Calculated density of states near the Fermi level and Fermi velocity for crystals that contain tungsten

The table below lists the density of states near the Fermi level and Fermi velocity of 9 crystals that contain tungsten, all of which I calculated with revTPSS in VASP.

```
crystal	structure	DOS within 0.2 eV of the Fermi level (states/eV per atom)	mean Fermi velocity (×10⁵ m/s)
HfWC2	Pmm2	0.747	3.0
AgIrW2	Pmm2	0.648	4.0
NbWC2	Pmm2	0.615	3.7
TaWC2	Pmm2	0.608	3.8
WMo	Cmmm	0.519	7.8
PtIrW2	Pmm2	0.464	5.5
NbWMo2	P2/m	0.456	7.4
TaWN2	P-6m2	0.411	5.5
NbW3	P2/m	0.370	7.7
```

No crystal here exceeds the density of states near the Fermi level of HfWC2, which is 0.747 states/eV per atom, and none falls below that of NbW3, which is 0.370 states/eV per atom. On the whole, the density of states near the Fermi level is lower where the Fermi velocity is higher. WMo has a higher Fermi velocity than TaWN2 (7.8 ×10⁵ m/s against 5.5 ×10⁵ m/s), yet its density of states near the Fermi level is higher: 0.519 states/eV per atom against 0.411 states/eV per atom. Averaged over the 3 crystals that contain carbon, the density of states near the Fermi level comes to 0.657 states/eV per atom, against 0.478 states/eV per atom for the rest.